Survey of crystals that contain cobalt with respect to formation energy, mean nearest-neighbour distance and density

For 12 crystals that contain cobalt, the formation energy, mean nearest-neighbour distance and density were calculated with PET-OMat-S using UPET 0.3.1. The results are collected in the following table.

| crystal | formation energy (eV/atom) | mean nearest-neighbour distance (Å) | density (g/cm³) |
|---|---|---|---|
| CoNi2PtB4 (Pm) | -0.1779 | 1.976 | 9.87 |
| FeCo2NiB2 (Fmm2) | -0.2469 | 2.128 | 8.00 |
| LiMgCo12P8 (P-6m2) | -0.6560 | 2.266 | 6.60 |
| Co2Rh (I4/mcm) | 0.3876 | 2.313 | 9.20 |
| VCoSi (Pnma) | -0.5946 | 2.332 | 6.33 |
| Co2Ni2As3P (Pmm2) | -0.3061 | 2.351 | 7.49 |
| Fe3Co10Pt (P3m1) | 0.0506 | 2.472 | 9.85 |
| Ti3NbCo8 (R3m) | -0.2730 | 2.480 | 7.94 |
| MnCo2Ni6Pd3 (Pm) | -0.0080 | 2.504 | 9.52 |
| Al2Co3Cu3 (Amm2) | -0.1685 | 2.525 | 7.44 |
| CoGe (CsCl type) | -0.0254 | 2.535 | 8.71 |
| CoIr3Sn4 (R3) | -0.0407 | 2.717 | 13.23 |

Crystals with a higher formation energy tend to have a higher density as well, although the relation is not strict. Not every pair follows the trend, however. Co2Rh has a higher formation energy than CoIr3Sn4, with 0.3876 eV/atom compared with -0.0407 eV/atom, but its density of 9.20 g/cm³ is lower than the 13.23 g/cm³ of CoIr3Sn4. The tendency likewise fails for CoGe relative to CoNi2PtB4. With values of -0.0254 eV/atom and -0.1779 eV/atom, the formation energy of CoGe is higher, whereas its density (8.71 g/cm³) is lower than that of CoNi2PtB4 (9.87 g/cm³).